# Calculated band gaps for crystals of space group Pnnm

Take 10 crystals of space group Pnnm. Their band gaps were worked out with GLLB-SC in GPAW 26.7.0, and that is what the table shows. The geometries used here come from an earlier relaxation with PBEsol. The mean atomic mass is just the formula worked out, not something the calculations produce.

```json
[
  {"crystal": "OsSb2", "band gap (eV)": 0.47, "mean atomic mass (u)": 144.58},
  {"crystal": "RuAs2", "band gap (eV)": 0.61, "mean atomic mass (u)": 83.64},
  {"crystal": "Ca3In2As4", "band gap (eV)": 0.80, "mean atomic mass (u)": 72.17},
  {"crystal": "FeSe2", "band gap (eV)": 0.89, "mean atomic mass (u)": 71.26},
  {"crystal": "FeAs2", "band gap (eV)": 0.54, "mean atomic mass (u)": 68.56},
  {"crystal": "RuP2", "band gap (eV)": 0.66, "mean atomic mass (u)": 54.34},
  {"crystal": "SrCl2", "band gap (eV)": 9.84, "mean atomic mass (u)": 52.84},
  {"crystal": "FeS2", "band gap (eV)": 1.75, "mean atomic mass (u)": 39.99},
  {"crystal": "CaCl2", "band gap (eV)": 9.73, "mean atomic mass (u)": 36.99},
  {"crystal": "Mg3B2O6", "band gap (eV)": 9.22, "mean atomic mass (u)": 17.32}
]
```

SrCl2 comes out with the largest band gap in the table, 9.84 eV, while OsSb2 has the smallest, 0.47 eV. On the whole, the higher the mean atomic mass, the smaller the band gap, as a rule rather than without fail. The tendency does not hold for every pair. Ca3In2As4 has the higher mean atomic mass (72.17 u against 68.56 u for FeAs2), yet its band gap of 0.80 eV is larger than that of FeAs2, at 0.54 eV. If you split the table, the 3 crystals that contain arsenic come to a mean band gap of 0.65 eV, and the rest to 4.65 eV.